We calculated the density of states near the Fermi level, substitution energy and maximum atomic spin moment of 10 zinc-doped crystals using PBEsol as implemented in the unnamed plane-wave code, and the results are collected in the following table.

| crystal | crystal structure | defect | DOS within 0.4 eV of the Fermi level (states/eV per atom) | substitution energy (eV) | max. spin moment of an atom (μB) |
|---|---|---|---|---|---|
| MnAl2FeRh4 | P4/mmm | Zn-doped, cell of 32 atoms | 0.572 | 1.3 | 3.634 |
| Al3CoNi2 | P-3m1 | Zn-doped, cell of 36 atoms | 0.588 | 0.8 | 0.151 |
| Co3W | P6_3/mmc | Zn-doped, cell of 24 atoms | 0.824 | 0.8 | 0.300 |
| Al2CoAg | P4/mmm | Zn-doped, cell of 32 atoms | 0.385 | 0.5 | 0.512 |
| MnNi | CsCl type | Zn-doped, cell of 32 atoms | 0.784 | 0.2 | 3.421 |
| FeHO2 | Pmn2_1 | Zn-doped, cell of 32 atoms | 0.461 | -0.2 | 1.046 |
| FeCoNi | P3m1 | Zn-doped, cell of 27 atoms | 1.182 | -0.3 | 2.427 |
| In4Co7Au | P2/m | Zn-doped, cell of 24 atoms | 1.201 | -0.3 | 1.915 |
| FeNi3 | Cu3Au type | Zn-doped, cell of 32 atoms | 0.822 | -0.4 | 2.855 |
| LuCu2O4 | I4_1/a | Zn-doped, cell of 28 atoms | 0.343 | -1.1 | 0.343 |

Within this table, the maximum atomic spin moment and the density of states near the Fermi level show no clear relation to each other. Averaged over the 3 crystals that contain aluminium, the density of states near the Fermi level is 0.515 states/eV per atom, compared with 0.802 states/eV per atom for the others. Energies of the neutral defects are given relative to the pure elements, with which the atoms are exchanged.